Calculations with PBEsol in VASP gave the mean nearest-neighbour distance, density and minimum direct gap of the 8 crystals of space group P-1 in this table.

```
crystal    mean nearest-neighbour distance (Å)  density (g/cm³)  minimum direct gap (eV)
Li2TiZnH8                                1.751            2.287                      1.2
Li4SiO4                                  1.786            2.415                      5.1
RuP4                                     2.210            4.878                      1.3
V2GaInO8                                 1.820            5.516                      1.9
Zr7N4O8                                  2.095            5.933                      2.8
HfSi2GeO8                                1.814            6.489                      2.7
Tl2SiSe3                                 2.544            6.593                      1.6
PdPtAs4                                  2.422            8.553                      0.6
```

- As a tendency, the mean nearest-neighbour distance is larger where the density is higher.
- Compare HfSi2GeO8 and RuP4: HfSi2GeO8 has the higher density (6.489 g/cm³, 4.878 g/cm³), but the smaller mean nearest-neighbour distance (1.814 Å, 2.210 Å).
- The density ranges from 2.287 g/cm³ for Li2TiZnH8 to 8.553 g/cm³ for PdPtAs4.